The table below lists 10 crystals of two elements with their formation energy and minimum optical phonon frequency. All values were calculated with HSE06 in the unnamed plane-wave code.

| crystal | structure | formation energy (eV/atom) | min. optical phonon at Γ (cm⁻¹) |
|---|---|---|---|
| Ti3Ru | Cmcm | -0.4478 | 139 |
| SiC | P3m1 | -0.3068 | 171 |
| Li2O | antifluorite | -1.8915 | 452 |
| In4C3 | R-3m | 0.9659 | 68 |
| Fe3As | P6_3/mmc | -0.1155 | 97 |
| Al4C3 | R-3m | -0.2024 | 178 |
| Si3N4 | P6_3/m | -1.1865 | 183 |
| In2Au | antifluorite | -0.2750 | 113 |
| SiSn | P3m1 | 0.1531 | 44 |
| Ru3Ge | P6_3/mmc | 0.0994 | -126 |

In4C3 comes out on top in formation energy, at 0.9659 eV/atom, while Li2O sits at the bottom with -1.8915 eV/atom. On the whole, a higher formation energy goes with a lower minimum optical phonon frequency in this table. Expect some exceptions.

Compare In4C3 with Ru3Ge: In4C3 has a higher formation energy (0.9659 eV/atom versus 0.0994 eV/atom), and still its minimum optical phonon frequency of 68 cm⁻¹ is higher than the -126 cm⁻¹ of Ru3Ge. Averaged over the 3 crystals that contain carbon, the formation energy is 0.1522 eV/atom, compared with -0.5234 eV/atom for the rest. A word on reading the table: frequencies listed as negative are really imaginary. Their presence tells us that this form of the structure is not stable.